Density of states near the Fermi level, distance to the site's neighbours and change in volume per atom for a set of point defects in crystals that contain oxygen

Listed here are the density of states near the Fermi level, distance to the site's neighbours and change in volume per atom of 7 point defects in crystals that contain oxygen. All values were obtained from HSE06 calculations run in the unnamed plane-wave code.

```json
[
  {"crystal": "IrO2", "crystal structure": "P4_2/mnm", "defect": "P-doped, cell of 24 atoms", "DOS within 0.4 eV of the Fermi level (states/eV per atom)": 0.3, "mean distance to neighbours (Å)": 1.7528, "change in volume (%)": -3.3},
  {"crystal": "Ti2O", "crystal structure": "CdI2 type", "defect": "11.1% N", "DOS within 0.4 eV of the Fermi level (states/eV per atom)": 0.2, "mean distance to neighbours (Å)": 2.0858, "change in volume (%)": 0.1},
  {"crystal": "SrCu2O3", "crystal structure": "Cmmm", "defect": "5.56% F", "DOS within 0.4 eV of the Fermi level (states/eV per atom)": 0.2, "mean distance to neighbours (Å)": 2.1252, "change in volume (%)": 0.9},
  {"crystal": "MgCu2O3", "crystal structure": "Pmmn", "defect": "8.33% F", "DOS within 0.4 eV of the Fermi level (states/eV per atom)": 0.2, "mean distance to neighbours (Å)": 2.1852, "change in volume (%)": 3.3},
  {"crystal": "La2BiO2", "crystal structure": "I4/mmm", "defect": "N-doped, cell of 25 atoms", "DOS within 0.4 eV of the Fermi level (states/eV per atom)": 0.1, "mean distance to neighbours (Å)": 2.3119, "change in volume (%)": 2.0},
  {"crystal": "RuO2", "crystal structure": "Pa-3", "defect": "25% Bi", "DOS within 0.4 eV of the Fermi level (states/eV per atom)": 0.3, "mean distance to neighbours (Å)": 2.3367, "change in volume (%)": 14.4},
  {"crystal": "Ti5Ge3O", "crystal structure": "P6_3/mcm", "defect": "Zr-doped, cell of 36 atoms", "DOS within 0.4 eV of the Fermi level (states/eV per atom)": 0.4, "mean distance to neighbours (Å)": 2.6830, "change in volume (%)": 1.5}
]
```

The smallest distance to the site's neighbours is obtained for P-doped IrO2 (1.7528 Å) and the largest distance to the site's neighbours for Zr-doped Ti5Ge3O (2.6830 Å). Distance to the site's neighbours and change in volume per atom follow each other loosely: the crystals with a larger distance to the site's neighbours are mostly those with a larger change in volume per atom. An exception is found for Zr-doped Ti5Ge3O and MgCu2O3 with 8.33% F: Zr-doped Ti5Ge3O has the larger distance to the site's neighbours of the two (2.6830 Å against 2.1852 Å), yet its change in volume per atom is smaller (1.5 % against 3.3 %). N-doped La2BiO2 and RuO2 with 25% Bi have almost the same distance to the site's neighbours (2.3119 Å and 2.3367 Å), but clearly differ in change in volume per atom (2.0 % and 14.4 %).